Calculated Poisson's ratio and Debye temperature of crystals that contain aluminium

Using UPET 0.3.1, we computed the Poisson's ratio and Debye temperature of 9 crystals that contain aluminium at the PET-MAD-S 1.6 level. The results are listed in the table.

```
crystal              Poisson's ratio  elastic Debye temperature (K)
Al7Ga2InSb6As4 (Pm)           0.2670                         288.23
AlCuAg2 (Pmm2)                0.3472                         282.83
Sc3AlInN5 (R3m)               0.2313                         757.98
Nb6AlGa (P-4m2)               0.3245                         333.75
Al2SbAs (P4/mmm)              0.3002                         316.81
Al2GaBSb4 (Cm)                0.2463                         303.65
AlGa2AsN2 (P3m1)              0.3059                         451.61
YAlIn2 (P4/mmm)               0.2421                         286.49
AlGaSbN (Pmm2)                0.3055                         334.27
```

Across the crystals listed, the Debye temperature gives no reliable indication of the Poisson's ratio. Although the Debye temperature is almost identical for Al7Ga2InSb6As4 (288.23 K) and AlCuAg2 (282.83 K), the Poisson's ratio differs markedly, at 0.2670 and 0.3472, respectively. The highest Poisson's ratio in the table belongs to AlCuAg2 (0.3472) and the lowest Poisson's ratio to Sc3AlInN5 (0.2313).